Defect formation energy, maximum shift of a host atom and outward shift of the neighbours for a set of silicon vacancies: calculated values

This section reports calculated defect formation energy, maximum shift of a host atom and outward shift of the neighbours for 10 silicon vacancies. All values were obtained with PBEsol as implemented in GPAW 26.7.0.

| crystal | crystal structure | defect | defect formation energy (eV) | max. shift of a host atom (Å) | mean outward shift of neighbours (Å) |
|---|---|---|---|---|---|
| Si | C2/m | Si vacancy (site 4 of 4), cell of 31 atoms | 2.56 | 2.00 | -0.5 |
| HfSi | Pnma | Si vacancy, cell of 31 atoms | 2.84 | 0.11 | 0.0 |
| Si4GeC | P3m1 | Si vacancy (site 4 of 4), cell of 23 atoms | 0.99 | 0.38 | -0.4 |
| FeSiAs | half-Heusler | Si vacancy, cell of 23 atoms | 1.30 | 0.05 | 0.0 |
| SiGe | Imm2 | Si vacancy, cell of 31 atoms | 2.70 | 0.34 | -0.2 |
| Si3Ge3N8 | R-3m | Si vacancy, cell of 27 atoms | 9.80 | 0.27 | 0.2 |
| Si9Ge | R3m | Si vacancy (site 8 of 9), cell of 29 atoms | 2.69 | 2.01 | -0.6 |
| Si3Ge | Cm | Si vacancy (site 4 of 9), cell of 23 atoms | 2.36 | 0.33 | -0.2 |
| WSi2 | I4/mmm | Si vacancy, −3.6% biaxial strain in the (001) plane, cell of 26 atoms | 1.35 | 0.14 | 0.0 |
| Si7SnC8 | Pm | Si vacancy (site 4 of 7), cell of 31 atoms | 7.41 | 0.30 | 0.2 |

Crystals with a larger maximum shift of a host atom tend to have a smaller outward shift of the neighbours, although the relation is not strict. The tendency does not hold for the Si vacancy in Si3Ge3N8 and the Si vacancy in FeSiAs: with 0.27 Å the maximum shift of a host atom of the Si vacancy in Si3Ge3N8 is larger than the 0.05 Å of the Si vacancy in FeSiAs, while the outward shift of the neighbours of the Si vacancy in Si3Ge3N8, 0.2 Å, is larger than that of the Si vacancy in FeSiAs, 0.0 Å. No crystal in the table exceeds the maximum shift of a host atom of the Si vacancy in Si9Ge, which is 2.01 Å, and none falls below that of the Si vacancy in FeSiAs, which is 0.05 Å. The defects are neutral, and each energy is referenced to the pure elements as the source or sink of the exchanged atoms.